For 10 crystals that contain gallium, the volume per atom, Young's modulus and longitudinal speed of sound were calculated with PET-MAD-S 1.6 in UPET 0.3.1, and the table gathers the results.

| crystal | volume per atom (Å³) | Young's modulus (GPa) | longitudinal speed of sound (km/s) |
|---|---|---|---|
| Al3GaPd4 (R3) | 14.5 | 164.23 | 5.212 |
| Ga7As6P (R3) | 22.4 | 101.96 | 4.830 |
| AlGaIn2SbAs3 (Pmm2) | 27.0 | 76.50 | 4.321 |
| AlGa7Sb4As4 (Pm) | 25.8 | 86.98 | 4.449 |
| AlGa4As2P3 (R3m) | 21.3 | 111.72 | 5.558 |
| GaInN2 (P-4m2) | 13.4 | 199.74 | 6.317 |
| Li4Mg8GaAg3 (Pm-3m) | 18.0 | 77.11 | 4.993 |
| AlGa4N5 (I-4) | 11.2 | 288.55 | 7.883 |
| Ga2In4Sb3P3 (C2) | 27.9 | 74.27 | 4.221 |
| Ga4B2Sb3P3 (P1) | 20.3 | 131.79 | 5.388 |

A larger volume per atom generally goes with a lower longitudinal speed of sound here, although individual crystals may not follow it. The rule does not hold for every pair. AlGa4As2P3 has a larger volume per atom than Al3GaPd4 (21.3 Å³ against 14.5 Å³), yet a higher longitudinal speed of sound (5.558 km/s against 5.212 km/s).